Here you find 15 films with (100) faces with their mean nearest-neighbour distance and minimum direct gap, each calculated with PBE in Quantum ESPRESSO 7.5.

```json
[
  {"crystal": "BaS2(100)", "crystal structure": "Cmmm", "film": "8.6 Å", "mean nearest-neighbour distance (Å)": 2.439, "minimum direct gap (eV)": 0.994},
  {"crystal": "Li4AgCl5(100)", "crystal structure": "I4/mmm", "film": "5.6 Å", "mean nearest-neighbour distance (Å)": 2.532, "minimum direct gap (eV)": 1.384},
  {"crystal": "SiO2(100)", "crystal structure": "–", "film": "13 Å, O at the surface", "mean nearest-neighbour distance (Å)": 1.753, "minimum direct gap (eV)": 4.603},
  {"crystal": "Ga5AsP4(100)", "crystal structure": "Imm2", "film": "5.9 Å", "mean nearest-neighbour distance (Å)": 2.374, "minimum direct gap (eV)": 0.724},
  {"crystal": "MgZnO2(100)", "crystal structure": "Pmn2_1", "film": "8.3 Å", "mean nearest-neighbour distance (Å)": 1.942, "minimum direct gap (eV)": 2.191},
  {"crystal": "Al2PN(100)", "crystal structure": "P-4m2", "film": "8.9 Å", "mean nearest-neighbour distance (Å)": 2.044, "minimum direct gap (eV)": 1.318},
  {"crystal": "BaSrZr2O6(100)", "crystal structure": "I-42m", "film": "5.9 Å", "mean nearest-neighbour distance (Å)": 2.119, "minimum direct gap (eV)": 3.646},
  {"crystal": "YSc4N5(100)", "crystal structure": "C2/m", "film": "9.4 Å", "mean nearest-neighbour distance (Å)": 2.104, "minimum direct gap (eV)": 0.695},
  {"crystal": "AlIn4P5(100)", "crystal structure": "I-4", "film": "13.9 Å", "mean nearest-neighbour distance (Å)": 2.495, "minimum direct gap (eV)": 1.125},
  {"crystal": "Ga5As2P3(100)", "crystal structure": "I-4m2", "film": "4.0 Å", "mean nearest-neighbour distance (Å)": 2.337, "minimum direct gap (eV)": 1.735},
  {"crystal": "LaCuSeO(100)", "crystal structure": "P4/nmm", "film": "6.1 Å", "mean nearest-neighbour distance (Å)": 2.344, "minimum direct gap (eV)": 1.017},
  {"crystal": "ZrO2(100)", "crystal structure": "Pca2_1", "film": "8.0 Å", "mean nearest-neighbour distance (Å)": 2.017, "minimum direct gap (eV)": 3.729},
  {"crystal": "MgSb2O6(100)", "crystal structure": "P4_2/mnm", "film": "9.5 Å", "mean nearest-neighbour distance (Å)": 1.989, "minimum direct gap (eV)": 1.554},
  {"crystal": "SiGeO4(100)", "crystal structure": "C2", "film": "4.2 Å", "mean nearest-neighbour distance (Å)": 1.661, "minimum direct gap (eV)": 4.311},
  {"crystal": "TiO2(100)", "crystal structure": "I4_1/amd", "film": "7.6 Å", "mean nearest-neighbour distance (Å)": 1.863, "minimum direct gap (eV)": 2.807}
]
```

Sort the table by minimum direct gap, and the mean nearest-neighbour distance mostly decreases along it. Li4AgCl5(100) and YSc4N5(100) go against the tendency. The minimum direct gap of Li4AgCl5(100) is larger (1.384 eV, compared with 0.695 eV), and still its mean nearest-neighbour distance is larger: 2.532 Å compared with 2.104 Å. The 8 crystals that contain oxygen have a mean minimum direct gap of 2.982 eV. The others average 1.139 eV.